Below are the mean nearest-neighbour distance and surface energy of 8 films with (001) faces, all calculated in UPET at the PET-MAD-S 1.6 level.

| crystal | crystal structure | film | mean nearest-neighbour distance (Å) | surface energy (J/m²) |
|---|---|---|---|---|
| NiGe(001) | Pnma | 11.5 Å | 2.335 | 1.51 |
| AlCu3(001) | Pmmn | 13.7 Å | 2.535 | 1.67 |
| Al2CuAg2(001) | Immm | 13.6 Å | 2.625 | 1.24 |
| NbC(001) | rock salt | 4.4 Å | 2.158 | 1.74 |
| Zr2TaC2N(001) | I4/mmm | 20.5 Å | 2.210 | 1.87 |
| LaS(001) | rock salt | 5.8 Å | 2.915 | 0.66 |
| GeO2(001) | P4_12_12 | 5.4 Å | 1.690 | 1.69 |
| InAs(001) | rock salt | 8.5 Å | 2.779 | 0.42 |

Broadly, surface energy and mean nearest-neighbour distance run opposite, so a higher surface energy usually means a smaller mean nearest-neighbour distance. Zr2TaC2N(001) goes against this: its surface energy is higher than that of GeO2(001) (1.87 J/m² against 1.69 J/m²), yet its mean nearest-neighbour distance is larger (2.210 Å against 1.690 Å).